Calculated net spin moment per atom and band gap of crystals that contain caesium

For 6 crystals that contain caesium, we calculated the net spin moment per atom and band gap with r2SCAN, using VASP, and collect the results in the following table. Unlike the other columns, the mean atomic mass does not come from the calculations but simply from the formula.

```
crystal	net moment per atom (μB)	mean atomic mass (u)	band gap (eV)
CsNiI3 (P6_3/mmc)	0.000	114.46	1.5
Cs2MoBr6 (Fm-3m)	0.222	93.47	0.0
Cs2TlMoF6 (Fm-3m)	0.300	68.01	2.6
Cs4Ni3HgF12 (R-3m)	0.300	56.81	2.1
CsRbKCrF6 (F-43m)	0.300	42.35	3.6
Cs2MnF6 (Fm-3m)	0.333	48.31	3.5
```

- In most cases, a larger band gap goes together with a lower mean atomic mass.
- A comparison of CsNiI3 with Cs2MoBr6 runs against this tendency: CsNiI3 has a larger band gap (1.5 eV against 0.0 eV), and yet its mean atomic mass, 114.46 u, is higher than the 93.47 u of Cs2MoBr6.
- Among the crystals in the table, CsRbKCrF6 has the largest band gap (3.6 eV) and Cs2MoBr6 has the smallest band gap (0.0 eV).